Crystals of space group Pmm2 that contain tin: volume per atom and density of states near the Fermi level

The table below gives the volume per atom and density of states near the Fermi level of 13 crystals of space group Pmm2 that contain tin. All values were obtained from vdW-DF-cx calculations carried out in SIESTA.

| crystal | volume per atom (Å³) | DOS within 0.2 eV of the Fermi level (states/eV per atom) |
|---|---|---|
| Ni2CuSn | 13.1 | 0.60 |
| SiSnPbC | 22.6 | 0.29 |
| CuAg2Sn | 17.3 | 0.27 |
| AlCu6Sn | 13.2 | 0.28 |
| CuAg5Sn2 | 17.8 | 0.28 |
| CdAg5Sn2 | 19.0 | 0.25 |
| HfSiSnC | 18.3 | 0.72 |
| CuPd2Sn | 15.4 | 0.42 |
| TiSiSnC | 17.4 | 0.76 |
| CuAu2Sn | 17.6 | 0.29 |
| Cu3Ag3Sn2 | 16.7 | 0.28 |
| Zn3Ni3Sn2 | 14.6 | 0.43 |
| NbSiSnC | 17.0 | 0.62 |

The largest volume per atom in the table is that of SiSnPbC (22.6 Å³), and the smallest is that of Ni2CuSn (13.1 Å³). Within this set, the density of states near the Fermi level does not vary with the volume per atom in any systematic way.